Crystals that contain sulfur: band gaps

Calculated with HSE06 in VASP 6.6.1, the band gaps of 19 crystals that contain sulfur are summarized in the following table. For the geometries, we relied on an earlier relaxation with r2SCAN+D3(BJ). Only the mean atomic mass is derived from the formula, not from the calculations.

| crystal | structure | band gap (eV) | mean atomic mass (u) |
|---|---|---|---|
| TiZnAs2S8 | C2 | 1.23 | 43 |
| MoS2 | P6_3/mmc | 1.49 | 53 |
| SbAsS3 | C2/m | 1.33 | 59 |
| HfTiS4 | P-3m1 | 1.08 | 59 |
| SnS2 | CdI2 type | 2.35 | 61 |
| In2S3 | R-3m | 1.47 | 65 |
| ZrSeS | P3m1 | 1.33 | 67 |
| InS | P6_3/mmc | 1.74 | 73 |
| SnPbS4 | P3m1 | 1.25 | 76 |
| SnSeS | P3m1 | 1.65 | 77 |
| WMo3Te2S6 | Imm2 | 0.65 | 77 |
| W2Mo2Se3S5 | P3m1 | 0.77 | 80 |
| Sn3Se4S2 | P3m1 | 1.33 | 82 |
| Sn2Se3S | P2/m | 1.46 | 84 |
| PtS2 | CdI2 type | 1.17 | 86 |
| Hf2SeS3 | P-3m1 | 1.52 | 89 |
| HfWSeS3 | P3m1 | 0.00 | 90 |
| In4Se3S | P-6m2 | 1.29 | 91 |
| Bi2S3 | Pnma | 2.02 | 103 |

The band gap and the mean atomic mass do not appear to be related in any systematic way here. Averaged over the 3 crystals that contain tungsten, the band gap is 0.47 eV. The remaining ones average 1.48 eV. For TiZnAs2S8 and SnPbS4, the band gap is nearly identical (1.23 eV, 1.25 eV), while the mean atomic mass differs clearly (43 u, 76 u).